For 11 crystals of space group Pmn2_1, the lattice parameter c, minimum direct gap, longitudinal speed of sound and minimum optical phonon frequency were calculated with PBE in the unnamed plane-wave code. The values are collected in the following table.

| crystal | c (Å) | minimum direct gap (eV) | longitudinal speed of sound (km/s) | min. optical phonon at Γ (cm⁻¹) |
|---|---|---|---|---|
| HfTiNi2Sn2 | 6.049 | 0.42 | 5.03 | 80.8 |
| GaAlSb2 | 6.207 | 0.45 | 4.28 | 53.1 |
| FeTeS | 5.858 | 0.52 | 5.77 | 120.5 |
| GaAlAs2 | 5.734 | 0.94 | 5.22 | 72.7 |
| OsAsP | 6.089 | 1.03 | 5.99 | 135.9 |
| MgAg2SiS4 | 6.573 | 1.58 | 4.58 | 34.6 |
| MgAu2SiS4 | 6.446 | 1.86 | 2.09 | 23.3 |
| LiAgH2 | 5.042 | 2.02 | 4.03 | 54.9 |
| LiAgCl2 | 6.584 | 2.39 | 3.16 | 24.2 |
| Li2MgSiS4 | 6.289 | 3.35 | 5.77 | 83.3 |
| PbSO4 | 5.054 | 4.09 | 3.18 | 33.4 |

A crystal with a higher minimum optical phonon frequency usually also has a higher longitudinal speed of sound, with some exceptions. The trend does not hold for LiAgH2 and MgAg2SiS4. Although the minimum optical phonon frequency of LiAgH2 is higher, at 54.9 cm⁻¹ compared with 34.6 cm⁻¹, its longitudinal speed of sound is lower: 4.03 km/s against 4.58 km/s. The highest longitudinal speed of sound in the table belongs to OsAsP (5.99 km/s), the lowest to MgAu2SiS4 (2.09 km/s).